### Table of volume per atom and density for crystals of space group Cmcm

For 14 crystals of space group Cmcm, we calculated the volume per atom and density with PBE+D3(BJ) in the unnamed plane-wave code, and the results are collected below. No calculation is needed for the mean atomic mass, which is fixed by the chemical formula.

| crystal | mean atomic mass (u) | volume per atom (Å³) | density (g/cm³) |
|---|---|---|---|
| PbSe | 143 | 28.1 | 8.47 |
| LaI3 | 130 | 38.0 | 5.68 |
| PbS | 120 | 25.5 | 7.79 |
| SnSe | 99 | 25.9 | 6.35 |
| Rb | 85 | 86.2 | 1.65 |
| Ge | 73 | 18.6 | 6.50 |
| Ga | 70 | 20.2 | 5.73 |
| LaAl3Ag | 66 | 20.4 | 5.33 |
| Cu | 64 | 11.9 | 8.88 |
| GeS | 52 | 20.6 | 4.21 |
| Cr | 52 | 11.5 | 7.51 |
| TiSi2 | 35 | 13.7 | 4.21 |
| TiB | 29 | 10.3 | 4.74 |
| Al | 27 | 16.7 | 2.69 |

On the whole, crystals with a larger volume per atom also have a higher mean atomic mass, though the trend is not strict. One exception is GeS against Ge: GeS has the larger volume per atom (20.6 Å³ against 18.6 Å³), yet its mean atomic mass is lower, at 52 u compared with 73 u.